# Minimum direct gap and formation energy of crystals of space group C2/m from calculation

For 16 crystals of space group C2/m, the following table gives the minimum direct gap and formation energy. These values come from calculations with PBEsol, carried out in VASP 6.6.1. The mean atomic mass given in the table is not a result of the calculations but follows directly from the chemical formula.

| crystal | minimum direct gap (eV) | formation energy (eV/atom) | mean atomic mass (u) |
|---|---|---|---|
| Si5Sn | 0.3 | 0.071 | 43.19 |
| Sc2Se3 | 0.8 | -1.659 | 65.37 |
| Sc4AlInN6 | 1.6 | -1.523 | 33.81 |
| MgZn6O7 | 1.2 | -1.588 | 37.76 |
| ScTaO4 | 4.1 | -3.266 | 48.32 |
| TaAlN2O | 1.4 | -1.492 | 50.39 |
| HfGeO4 | 3.7 | -2.628 | 52.52 |
| ScIn2BN4 | 0.4 | 0.000 | 42.68 |
| AlInS3 | 1.0 | -0.788 | 47.60 |
| SnPb5Te6 | 0.4 | -0.357 | 160.03 |
| YTaO4 | 4.3 | -3.287 | 55.64 |
| Ta8Ag2O21 | 2.3 | -2.635 | 64.49 |
| Al4CdSnO8 | 1.3 | -2.225 | 33.36 |
| Mg2GeSn2O8 | 1.8 | -2.010 | 37.43 |
| Zr3Ti2O10 | 2.5 | -3.267 | 35.29 |
| LaTaO4 | 4.2 | -3.219 | 63.98 |

If we order the crystals by formation energy, we see that those with a higher formation energy mostly have a smaller minimum direct gap, though not in every case. A counterexample is provided by TaAlN2O, whose formation energy of -1.492 eV/atom is higher than the -1.659 eV/atom of Sc2Se3, while its minimum direct gap (1.4 eV) is nevertheless larger than the 0.8 eV of Sc2Se3.